**Debye temperature, lattice parameter a and shear modulus for a set of crystals of space group P3**

Each of the 7 crystals of space group P3 below was calculated with PET-OMat-S in UPET, and the table gives the resulting Debye temperature, lattice parameter a and shear modulus.

| crystal | elastic Debye temperature (K) | a (Å) | shear modulus (GPa) |
|---|---|---|---|
| Sc3Al3GaIn4BN12 | 525 | 5.78 | 67.9 |
| Sc3Al3Ga2In3BN12 | 546 | 5.72 | 70.4 |
| Al5GaAsPN4 | 614 | 5.93 | 72.4 |
| TaSi5SnC5 | 596 | 5.81 | 97.1 |
| MgBe4CdTe6 | 239 | 7.28 | 22.5 |
| Sc3Al3Ga3In2BN12 | 577 | 5.67 | 75.4 |
| TaNbVN3 | 610 | 5.15 | 154.7 |

As a tendency, the crystals with the higher shear moduli are also those with the higher Debye temperatures, with some exceptions. Compare TaSi5SnC5 and Al5GaAsPN4: the shear modulus is 97.1 GPa for TaSi5SnC5 and 72.4 GPa for Al5GaAsPN4, while the Debye temperature is 596 K and 614 K. So here the higher shear modulus goes with the lower Debye temperature. Of the crystals in the table, TaNbVN3 has the highest shear modulus, 154.7 GPa, and MgBe4CdTe6 the lowest, 22.5 GPa.